## Table of density of states near the Fermi level and Debye temperature for crystals that contain carbon

For this table I ran GPAW with PBEsol on 7 crystals that contain carbon and took their density of states near the Fermi level and Debye temperature from the output.

| crystal | DOS within 0.2 eV of the Fermi level (states/eV per atom) | elastic Debye temperature (K) |
|---|---|---|
| SiC (rock salt) | 0.15 | 1174.2 |
| Zr3TaC4 (Pm-3m) | 0.21 | 678.0 |
| HfC (NiAs type) | 0.23 | 478.0 |
| TaNbC2 (P4/mmm) | 0.34 | 641.6 |
| MoSiC2 (R3m) | 0.40 | 627.2 |
| CdSiCS (P3m1) | 0.42 | 477.4 |
| InFe3C (Pm-3m) | 0.91 | 521.6 |

There is a loose tendency for crystals with a higher Debye temperature to have a lower density of states near the Fermi level. I'd point out MoSiC2 and HfC as a counterexample. MoSiC2 has a Debye temperature of 627.2 K and HfC one of 478.0 K, while their densities of states near the Fermi level are 0.40 states/eV per atom and 0.23 states/eV per atom, so the density of states near the Fermi level of MoSiC2 is higher. Of all the crystals here, InFe3C has the highest density of states near the Fermi level, 0.91 states/eV per atom, and SiC the lowest density of states near the Fermi level, 0.15 states/eV per atom.